# Screening of crystals of three elements: elastic constant C33, density and minimum optical phonon frequency

Calculations with MACE-MPA-0 in MACE provided the elastic constant C33, density and minimum optical phonon frequency of 9 crystals of three elements, which are presented in the following table.

| crystal | structure | C33 (GPa) | density (g/cm³) | min. optical phonon at Γ (cm⁻¹) |
|---|---|---|---|---|
| NbCr3N4 | P4/mmm | 289.1 | 6.7 | -108 |
| LiTaSe3 | R3c | 73.7 | 6.3 | 29 |
| Si3SnO8 | P-4 | 79.9 | 2.7 | 17 |
| MgCo2O3 | P3m1 | 188.3 | 4.3 | 62 |
| MgFeCo2 | P4/mmm | 163.7 | 6.5 | 156 |
| TaNb3C3 | R3m | 417.7 | 9.4 | 69 |
| CoNiS2 | P-3m1 | 214.0 | 5.8 | 11 |
| ScInS2 | R3m | 73.0 | 4.1 | 45 |
| AlCoNi | half-Heusler | 148.8 | 5.8 | 191 |

Crystals with a higher elastic constant C33 tend to have a higher density as well, although the trend is not without exceptions. An exception is MgCo2O3. Its elastic constant C33 (188.3 GPa) is higher than that of LiTaSe3 (73.7 GPa), yet its density, 4.3 g/cm³, is lower than the 6.3 g/cm³ of LiTaSe3.

The phonon frequencies are tabulated with imaginary values given as negative numbers. Any such value means that the structure, in this form, is not stable.